### Band gap and effective hole mass of crystals of three elements

For 9 crystals of three elements, we calculate the band gap and effective hole mass with PBE, running the calculations in VASP, and collect the results in the table below. A prior relaxation with PBE+D3(BJ) fixes the crystal structures used here. Unlike the other columns, the mean atomic mass needs no calculation beyond the formula itself. Calculations with PBE usually underestimate band gaps compared with measurement.

| crystal | structure | band gap (eV) | mean atomic mass (u) | hole mass (mₑ) |
|---|---|---|---|---|
| NbSe2Br2 | C2/m | 0.625 | 82.1 | 1.673 |
| MgCdCl4 | C2/m | 3.922 | 46.4 | 1.528 |
| CdHgCl4 | C2/m | 2.328 | 75.8 | 1.299 |
| Mo2TeSe3 | Cm | 0.659 | 92.7 | 1.052 |
| W4SeS7 | Pm | 0.869 | 86.6 | 0.676 |
| Sn3Se5S | P3m1 | 0.465 | 87.0 | 0.568 |
| ZnPbSe2 | R3m | 0.621 | 107.6 | 0.396 |
| Ga4SeS3 | P3m1 | 1.325 | 56.8 | 0.352 |
| GaInSe2 | C2/m | 0.665 | 85.6 | 0.264 |

The table shows an opposing tendency: a higher mean atomic mass usually goes with a smaller band gap. Compare W4SeS7 with NbSe2Br2. The mean atomic mass is higher for W4SeS7, 86.6 u against 82.1 u, and still the band gap of W4SeS7 is larger: 0.869 eV against 0.625 eV.